The following table gives density and lattice parameter a for 10 crystals of space group R3. The values were obtained with rigid-ion Morse, as implemented in LAMMPS. Unlike the other columns, the mean atomic mass requires no calculation beyond the formula.

| crystal | mean atomic mass (u) | density (g/cm³) | a (Å) |
|---|---|---|---|
| MgZnSn2O6 | 42.31 | 6.2 | 5.27 |
| MgZnGe2O6 | 33.09 | 5.6 | 4.95 |
| Ti2MnCoO6 | 30.56 | 4.8 | 5.18 |
| Mg2ZrGeO6 | 30.85 | 4.7 | 5.19 |
| CaSc2SnO6 | 34.47 | 4.6 | 5.42 |
| MgZnSi2O6 | 24.18 | 4.4 | 4.81 |
| MgTi2MnO6 | 27.10 | 4.1 | 5.13 |
| Ca2MgZn3O6 | 33.05 | 4.0 | 5.92 |
| Mg4Ti2SiGeO12 | 24.28 | 4.0 | 5.00 |
| Sc3AlO6 | 25.78 | 3.9 | 5.18 |

The largest lattice parameter a belongs to Ca2MgZn3O6 (5.92 Å). The smallest belongs to MgZnSi2O6 (4.81 Å). Crystals with a larger lattice parameter a mostly have a higher mean atomic mass as well. Sc3AlO6 and MgZnGe2O6 run against this tendency. The lattice parameter a is 5.18 Å for Sc3AlO6 and 4.95 Å for MgZnGe2O6, but the mean atomic mass of Sc3AlO6, 25.78 u, is lower than that of MgZnGe2O6, 33.09 u. Ca2MgZn3O6 is also an exception: its lattice parameter a is larger than that of MgZnSn2O6 (5.92 Å against 5.27 Å), yet its mean atomic mass is lower (33.05 u against 42.31 u). Along MgZnSi2O6 4.81 Å, MgZnGe2O6 4.95 Å, MgZnSn2O6 5.27 Å, where a single element moves down its group, the lattice parameter a grows at each step.